# Calculated minimum direct gap, basal-plane lattice thermal conductivity at 300 K and density for crystals that contain zinc

Below you'll find 11 crystals that contain zinc with their minimum direct gap, basal-plane lattice thermal conductivity at 300 K and density. These are calculated values. The method was r2SCAN, run in the unnamed code.

\begin{tabular}{lrrrr}
\hline
crystal & structure & minimum direct gap (eV) & basal-plane lattice thermal conductivity at 300 K (W/(m K)) & density (g/cm³) \\
\hline
MgZn4S5 & I-4m2 & 2.890 & 19.70 & 3.67 \\
ZnS & wurtzite & 2.778 & 38.02 & 4.13 \\
MgZn3Se4 & P3m1 & 2.051 & 13.95 & 4.72 \\
CdZnS2 & I-42d & 1.980 & 11.10 & 4.51 \\
Mg2ZnCd2Te5 & R3m & 1.566 & 5.25 & 4.87 \\
ZnCdTe2 & P3m1 & 1.244 & 4.43 & 5.64 \\
Zn5Te4Se & R3m & 1.178 & 10.61 & 5.56 \\
ZnCd2Se3 & P3m1 & 1.116 & 4.85 & 5.46 \\
Zn6Te3Se2S & P3m1 & 0.952 & 8.28 & 5.32 \\
Zn2GeSnAs4 & I-4 & 0.476 & 15.44 & 5.40 \\
Cu2ZnSnS4 & P-42c & 0.450 & 9.14 & 4.60 \\
\hline
\end{tabular}

Basal-plane lattice thermal conductivity at 300 K and density mostly move in opposite directions. Where the basal-plane lattice thermal conductivity at 300 K is higher, the density is usually lower. Against this, Zn2GeSnAs4 has a higher basal-plane lattice thermal conductivity at 300 K than Cu2ZnSnS4 (15.44 W/(m K) against 9.14 W/(m K)). Its density, 5.40 g/cm³, is higher than that of Cu2ZnSnS4, 4.60 g/cm³. The mean density is 4.45 g/cm³ for the 5 crystals that contain sulfur. It is 5.28 g/cm³ for all others. The density ranges from 3.67 g/cm³ for MgZn4S5 to 5.64 g/cm³ for ZnCdTe2.